# Crystals that contain platinum and their mean nearest-neighbour distance and density of states near the Fermi level

For 7 crystals that contain platinum, the mean nearest-neighbour distance and density of states near the Fermi level given below were obtained from RPBE calculations carried out in GPAW 26.7.0. No calculation is needed for the mean atomic mass, which follows from the composition given by the formula.

\begin{tabular}{lrrrr}
\hline
crystal & structure & mean nearest-neighbour distance (Å) & DOS within 0.2 eV of the Fermi level (states/eV per atom) & mean atomic mass (u) \\
\hline
LiPt7 & Fm-3m & 2.79 & 1.21 & 171.56 \\
NbPtRu2 & Heusler & 2.73 & 1.42 & 122.53 \\
NbNiPt & Imm2 & 2.72 & 0.74 & 115.56 \\
NiPtMo & Imm2 & 2.67 & 0.72 & 116.57 \\
VNiPt & Imm2 & 2.63 & 0.87 & 101.57 \\
Al2Pt & antifluorite & 2.59 & 0.40 & 83.01 \\
NiPtSi2 & P4mm & 2.39 & 0.27 & 77.49 \\
\hline
\end{tabular}

The highest density of states near the Fermi level in the table belongs to NbPtRu2 (1.42 states/eV per atom), the lowest density of states near the Fermi level to NiPtSi2 (0.27 states/eV per atom). Density of states near the Fermi level and mean nearest-neighbour distance are positively correlated in this set: crystals whose density of states near the Fermi level is higher mostly have a larger mean nearest-neighbour distance. This does not apply to every pair. NbPtRu2 has a higher density of states near the Fermi level than LiPt7 (1.42 states/eV per atom and 1.21 states/eV per atom) and nevertheless a smaller mean nearest-neighbour distance (2.73 Å and 2.79 Å). Separating the 4 crystals that contain nickel from the others gives mean densities of states near the Fermi level of 0.65 states/eV per atom and 1.01 states/eV per atom, respectively.